# Calculated maximum shift of a host atom and defect formation energy of hydrogen interstitials

I ran MACE-MPA-0+D3(BJ) calculations in MACE for 10 hydrogen interstitials, and the table below gives the maximum shift of a host atom and defect formation energy that came out of them.

\begin{tabular}{lrrrr}
\hline
crystal & crystal structure & defect & max. shift of a host atom (Å) & defect formation energy (eV) \\
\hline
Hf3TiO8 & I-42m & H interstitial, cell of 25 atoms & 0.351 & 0.3 \\
Si3CO8 & C2 & H interstitial, cell of 25 atoms & 0.615 & 0.3 \\
Zn2SiO4 & I-42d & H interstitial, cell of 29 atoms & 0.274 & 0.5 \\
Zr2Hf3Se10 & P-3m1 & H interstitial, cell of 46 atoms & 0.170 & 0.5 \\
Mo4Se7S & Pm & H interstitial, cell of 25 atoms & 0.105 & 0.6 \\
Ga7InSe8 & P3m1 & H interstitial, cell of 49 atoms & 0.188 & 0.8 \\
BaNa4S2Br2 & P4/mmm & H interstitial, cell of 37 atoms & 0.160 & 0.9 \\
CaS & I4/mmm & H interstitial, −1.5\% biaxial strain in the (001) plane, cell of 33 atoms & 0.189 & 1.4 \\
Al5GaN6 & Cm & H interstitial, cell of 37 atoms & 0.169 & 1.6 \\
TiSnS4 & Imma & H interstitial, cell of 37 atoms & 0.040 & 1.7 \\
\hline
\end{tabular}

The maximum shift of a host atom tends to move opposite to the defect formation energy, in the sense that crystals whose defect formation energy is higher mostly have a smaller maximum shift of a host atom. An example that does not follow the pattern is the H interstitial in CaS, whose defect formation energy of 1.4 eV exceeds the 0.6 eV of the H interstitial in Mo4Se7S, while the maximum shift of a host atom of the H interstitial in CaS (0.189 Å) is larger than that of the H interstitial in Mo4Se7S (0.105 Å). The mean defect formation energy is 0.4 eV for the 3 crystals that contain oxygen and 1.1 eV for all the others.

The defects are all neutral, and their energies refer to atoms exchanged with the pure elements.